### Calculated minimum direct gap and effective electron mass of crystals that contain scandium

The following table holds calculated minimum direct gap and effective electron mass for 7 crystals that contain scandium. The calculations used BLYP and were run in Quantum ESPRESSO. Before these calculations, the structures were relaxed with PBEsol. The mean atomic mass requires no calculation of the crystal. It follows from the formula alone.

```
crystal             mean atomic mass (u)  minimum direct gap (eV)  electron mass (mₑ)
ScGa2In3N6 (Cm)                    51.08                    0.917                 0.1
ScInN2 (R-3m)                      46.95                    2.602                 0.7
Ba2Sc4ZrHfO12 (Pm)                 45.81                    3.706                 1.5
ScAl2In3N6 (Cm)                    43.95                    1.476                 0.2
ScIn3B2N6 (Cm)                     41.26                    0.606                 0.2
ScAl2BiO6 (I-42m)                  40.39                    2.818                 0.3
Sc3Al2InN6 (P3m1)                  32.31                    2.179                 0.4
```

In most cases, where the minimum direct gap is larger, the effective electron mass is larger too. ScGa2In3N6 and ScIn3B2N6 depart from this pattern. The minimum direct gap is larger for ScGa2In3N6 (0.917 eV) than for ScIn3B2N6 (0.606 eV), yet the effective electron mass of ScGa2In3N6, at 0.1 mₑ, is smaller than the 0.2 mₑ found for ScIn3B2N6.